We ran PBE+D3(BJ) calculations in GPAW for 15 point defects in crystals that contain sulfur. The table gives the resulting density of states near the Fermi level and defect formation energy for each of them.

```
crystal,crystal structure,defect,DOS within 0.4 eV of the Fermi level (states/eV per atom),defect formation energy (eV)
VMoSe2S2,P-6m2,"H interstitial, cell of 25 atoms",0.337,-0.09
ZrSnTe2S2,P3m1,"Sn-on-Te antisite (next to 3 Sn), cell of 24 atoms",0.343,0.08
TaMo3Se2S6,P3m1,"Se-on-S antisite (site 1 of 6), cell of 36 atoms",0.182,0.48
Bi4SeS,P-3m1,"Bi vacancy (next to 3 Bi and 3 S), cell of 35 atoms",0.409,0.99
ZrMoS4,P-6m2,"Mo-on-Zr antisite, cell of 24 atoms",0.327,1.77
Pt2TeS3,P3m1,"Pt interstitial, cell of 25 atoms",0.320,2.15
Pt4Te4Se3S,P3m1,"Se interstitial, cell of 37 atoms",0.362,2.31
LiTi3S6,P-3m1,"Li-on-Ti antisite (site 2 of 2), cell of 30 atoms",0.309,2.68
Sn2TeS3,P3m1,"S-on-Sn antisite (next to 6 S), cell of 24 atoms",0.284,2.89
NbWSe2S2,P3m1,"S vacancy (next to 3 Nb), cell of 23 atoms",0.304,3.12
TaSnSe2S2,P3m1,"Ta vacancy, cell of 23 atoms",0.300,3.44
HfTaSeS3,P3m1,"S vacancy (site 1 of 3), cell of 23 atoms",0.347,3.91
TaWS4,P-3m1,"S-on-W antisite, cell of 36 atoms",0.420,5.85
NbW2MoS8,P3m1,"W vacancy (site 1 of 2), cell of 35 atoms",0.241,6.04
NbMoS4,P-6m2,"Mo vacancy, cell of 23 atoms",0.715,6.85
```

In this table, the defect formation energy and the density of states near the Fermi level show no clear relation. These are neutral defects. Their energies are calculated for atoms exchanged with the pure elements.